## Results for crystals of four elements: net spin moments per atom

Below are the calculated net spin moments per atom of 11 crystals of four elements. The calculations used PW91 as implemented in PySCF 2.15.1. The crystal structures used here had been relaxed beforehand with PBE. The mean atomic mass depends only on the formula of a crystal and is therefore not part of the calculated results.

| crystal | net moment per atom (μB) | mean atomic mass (u) |
|---|---|---|
| Cs2IrI3Cl3 (R3m) | 0.11 | 105.01 |
| EuSnSbN (P3m1) | 1.78 | 101.61 |
| Cs2RhI3Cl3 (R3m) | 0.10 | 95.09 |
| LaGdTeO2 (P3m1) | 1.40 | 91.15 |
| EuSnAsN (P3m1) | 1.82 | 89.90 |
| Mn2Al2GaPb (P4mm) | 0.71 | 73.46 |
| LaGdSO2 (P3m1) | 1.40 | 72.04 |
| K2ReBr3Cl3 (R3m) | 0.33 | 67.83 |
| Sr2FePtO6 (P4/mmm) | 0.47 | 52.22 |
| Sr2MnPtO6 (P4/mmm) | 0.32 | 52.13 |
| Mn2Al2GaGe (P4mm) | 0.66 | 51.03 |

No clear connection between net spin moment per atom and mean atomic mass can be seen among these crystals. Among the 3 crystals that contain chlorine, the net spin moment per atom averages 0.18 μB. For the remaining crystals, the average is 1.07 μB. The net spin moment per atom ranges from 0.10 μB for Cs2RhI3Cl3 to 1.82 μB for EuSnAsN.